Below are 15 crystals that contain lead with their density, minimum direct gap and volume per atom. The values come from RPBE calculations in GPAW. Unlike the other columns, the mean atomic mass comes directly from the formula.

```
crystal,structure,density (g/cm³),minimum direct gap (eV),mean atomic mass (u),volume per atom (Å³)
Pb2SbBr,P3m1,6.09,0.66,154.0,41.96
PbS,rock salt,7.10,0.65,119.6,27.99
HgPbS2,P-4m2,5.97,1.11,118.0,32.81
ZrTiPb2O6,I4/m,7.86,2.31,64.9,13.73
PbF2,fluorite,7.27,4.61,81.7,18.66
TiPb2O6,C222,4.15,1.33,62.0,24.84
Mg2PbSe3,P-3m1,5.55,1.31,82.1,24.56
Pb2TeSe,P3m1,5.96,1.43,155.2,43.26
Si5PbC6,P31m,4.92,2.58,35.0,11.81
PbTiO3,cubic perovskite,7.84,1.71,60.6,12.83
PbTe,rock salt,7.60,0.92,167.4,36.56
MgPbTeSe,P3m1,4.68,2.01,109.5,38.84
Pb2SbCl,P3m1,5.92,0.69,142.9,40.06
TiSnPb2O6,I4/m,8.32,2.21,67.7,13.50
PbSe,rock salt,7.65,0.57,143.1,31.06
```

The minimum direct gap ranges from 0.57 eV for PbSe to 4.61 eV for PbF2. Where the minimum direct gap is larger, the mean atomic mass is mostly lower. PbF2 and PbTiO3 go against this: PbF2 has the larger minimum direct gap (4.61 eV against 1.71 eV), yet its mean atomic mass is higher (81.7 u against 60.6 u). The tendency also fails for Pb2TeSe and PbS. Although Pb2TeSe has the larger minimum direct gap of the two (1.43 eV, against 0.65 eV for PbS), its mean atomic mass is higher: 155.2 u as opposed to 119.6 u. The series PbS 0.65 eV, PbSe 0.57 eV, PbTe 0.92 eV varies one element down a group, yet the minimum direct gap shows no steady trend.